**Films with (010) faces: calculated band gap and ionisation energy**

Using the unnamed code, I obtained the band gap and ionisation energy of 12 films with (010) faces at the r2SCAN level. These calculated values are listed in the table.

```
crystal          crystal structure              film  band gap (eV)  ionisation energy (eV)
HgP4(010)                   P2_1/c            15.6 Å            0.7                   5.122
V2Mn2O7(010)                  C2/m             8.5 Å            0.8                   5.253
InCdAgSe3(010)                  Cm             6.4 Å            1.5                   5.689
Al4GaAs5(010)                   Cm             8.0 Å            1.5                   5.576
Ge2SnC3(010)                  Imm2  15.0 Å, H-capped            1.9                   4.359
SrZnO2(010)                   Pnma             8.3 Å            2.0                   4.285
NbVO5(010)                      Cm             9.2 Å            2.1                   7.012
MgZn2O3(010)                  Imm2             9.8 Å            2.3                   6.273
Al2Ga2AsP3(010)                 Cm             3.9 Å            2.3                   5.973
TaAlO4(010)                   Pbcn            11.3 Å            3.9                   7.372
SiGeO4(010)                 P2_1/c             4.4 Å            4.0                   9.077
LaTaO4(010)                   P2/c            17.0 Å            4.4                   7.032
```

I observe a general tendency for the band gap to be larger in crystals whose ionisation energy is higher, with some exceptions. This does not hold for V2Mn2O7(010) and SrZnO2(010). Although V2Mn2O7(010) has the higher ionisation energy (5.253 eV against 4.285 eV), its band gap (0.8 eV) is smaller than that of SrZnO2(010) (2.0 eV). The 7 crystals that contain oxygen have a mean ionisation energy of 6.615 eV, compared with 5.344 eV for the remaining ones. The calculated ionisation energy is lowest for SrZnO2(010), with 4.285 eV, and highest for SiGeO4(010), with 9.077 eV. A similar ionisation energy does not imply a similar band gap here. The ionisation energy of NbVO5(010) is 7.012 eV and that of LaTaO4(010) is 7.032 eV, but their band gaps are 2.1 eV and 4.4 eV.